Computed minimum direct gap, mean nearest-neighbour distance and electron affinity for a set of films with (11-20) faces

For 8 films with (11-20) faces, the minimum direct gap, mean nearest-neighbour distance and electron affinity were calculated with r2SCAN in the unnamed plane-wave code. The results follow.

```
crystal             crystal structure                    film  minimum direct gap (eV)  mean nearest-neighbour distance (Å)  electron affinity (eV)
CoAgO2(11-20)                    R-3m                   4.3 Å                    0.219                                 1.90                    4.64
Al2GaIn2As5(11-20)                R3m                   6.2 Å                    0.870                                 2.49                    4.67
Hg3TeS2(11-20)                   P3m1                   6.6 Å                    1.055                                 2.56                    4.47
In2O3(11-20)                     R-3c                   5.5 Å                    1.293                                 2.08                    5.42
MgZn2P2(11-20)                      –  8 Å, Zn at the surface                    1.385                                 2.43                    3.46
Ga2AsP(11-20)                     R3m                   9.8 Å                    1.428                                 2.36                    4.20
Zn3CdS4(11-20)                      –   8 Å, S at the surface                    2.775                                 2.31                    3.67
MgO(11-20)                   wurtzite                   9.9 Å                    3.791                                 1.93                    2.08
```

Of all entries, MgO(11-20) has the largest minimum direct gap, at 3.791 eV. CoAgO2(11-20) has the smallest, at 0.219 eV. Where the minimum direct gap is larger, the electron affinity is mostly smaller. The trend does not hold for In2O3(11-20) against CoAgO2(11-20). Although In2O3(11-20) has a larger minimum direct gap, 1.293 eV compared with 0.219 eV, its electron affinity of 5.42 eV is larger than the 4.64 eV of CoAgO2(11-20).